**Calculated shear modulus and density of crystals that contain tellurium**

Using GPAW at the PBEsol level, we calculated the shear modulus and density of 9 crystals that contain tellurium. The results are tabulated below.

```
crystal         structure  shear modulus (GPa)  density (g/cm³)
RhTe            NiAs type                   38             9.81
TiRuTe       half-Heusler                   59             8.27
WTeO6                P4mm                  121             6.24
ZnTe          zinc blende                   24             5.76
Ge4TeSeS2              Cm                   17             5.36
LiGa2CuTe4            I-4                   18             5.36
Li2Ga2TeSe3          Fmm2                   15             4.41
MgTe          zinc blende                   12             3.79
Li3NbTe3S             R3m                    4             3.40
```

RhTe tops the table for density with 9.81 g/cm³, while Li3NbTe3S comes last with 3.40 g/cm³. Crystals with a higher shear modulus generally have a higher density as well, although the trend is not without exceptions. Compare WTeO6 with RhTe: the former has the higher shear modulus, at 121 GPa against 38 GPa, but its density of 6.24 g/cm³ is lower than the 9.81 g/cm³ of RhTe.